Included here are 11 crystals that contain palladium, each with its volume per atom and bulk modulus. The calculations were carried out in the unnamed code at the r2SCAN level.

<table>
<tr><th>crystal</th><th>structure</th><th>volume per atom (Å³)</th><th>bulk modulus (GPa)</th></tr>
<tr><td>BePd</td><td>CsCl type</td><td>11.1</td><td>186.62</td></tr>
<tr><td>AlPd</td><td>CsCl type</td><td>14.2</td><td>170.52</td></tr>
<tr><td>VPdPt</td><td>Pmmn</td><td>14.3</td><td>239.16</td></tr>
<tr><td>Pd3Mo</td><td>I4/mmm</td><td>14.8</td><td>231.19</td></tr>
<tr><td>PdPt3</td><td>Cu3Au type</td><td>15.2</td><td>251.72</td></tr>
<tr><td>HfPdRuSi2</td><td>I-4m2</td><td>15.3</td><td>199.50</td></tr>
<tr><td>AuPd3</td><td>Cu3Au type</td><td>15.5</td><td>176.86</td></tr>
<tr><td>PdSe2</td><td>Pa-3</td><td>20.2</td><td>91.74</td></tr>
<tr><td>Zr4NiPd3Sn4</td><td>P-43m</td><td>20.8</td><td>129.39</td></tr>
<tr><td>Sc4Pd3PtSb4</td><td>P-43m</td><td>21.3</td><td>111.95</td></tr>
<tr><td>In4CuPd</td><td>P4/mmm</td><td>21.3</td><td>79.05</td></tr>
</table>

There is a broad tendency for a larger volume per atom to go with a lower bulk modulus. One counter-example is PdPt3, whose volume per atom of 15.2 Å³ is larger than the 11.1 Å³ of BePd. Even so, its bulk modulus is higher, at 251.72 GPa compared with 186.62 GPa. HfPdRuSi2 is a further exception: its volume per atom of 15.3 Å³ is larger than the 14.2 Å³ of AlPd, yet its bulk modulus of 199.50 GPa is higher than that of AlPd (170.52 GPa).

Whether each of these crystals can be made is not shown by the calculations, and some of them exist only on paper.